Calculated density, volume per atom and Fermi velocity are given here for 10 crystals of four elements. The method is MS-B86bl, and the program is VASP 6.6.1.

| crystal | density (g/cm³) | volume per atom (Å³) | mean Fermi velocity (×10⁵ m/s) |
|---|---|---|---|
| TiAlNiCu (F-43m) | 6.287 | 13.01 | 3.38 |
| TiAlCuRh (F-43m) | 7.197 | 13.92 | 3.17 |
| TiAlCuPt (F-43m) | 9.670 | 14.32 | 2.84 |
| TiAlCuIr (F-43m) | 9.832 | 13.96 | 3.08 |
| AlFeNiIr (Pmmm) | 10.993 | 12.60 | 3.57 |
| TaAlCoRu (P4mm) | 11.082 | 13.78 | 3.11 |
| AlCoNiIr (Pmmm) | 11.381 | 12.29 | 3.62 |
| AlNiCuIr (Pmmm) | 11.523 | 12.30 | 3.91 |
| TaAlCoPt (P4mm) | 13.957 | 13.74 | 3.75 |
| TaAlCoIr (P4mm) | 14.005 | 13.61 | 4.92 |

Of the crystals in the table, TaAlCoIr has the highest density, at 14.005 g/cm³. The lowest density belongs to TiAlNiCu, at 6.287 g/cm³. Where the density is higher, the Fermi velocity is usually higher too. One exception is TiAlCuIr. Its density of 9.832 g/cm³ exceeds the 6.287 g/cm³ of TiAlNiCu. Its Fermi velocity, 3.08 ×10⁵ m/s, is nevertheless lower than the 3.38 ×10⁵ m/s of TiAlNiCu. Split the table by whether the crystals contain titanium. The 4 that do have a mean density of 8.247 g/cm³. The others have a mean of 12.157 g/cm³. The density hardly separates TaAlCoPt (13.957 g/cm³) from TaAlCoIr (14.005 g/cm³). The Fermi velocity does, at 3.75 ×10⁵ m/s against 4.92 ×10⁵ m/s.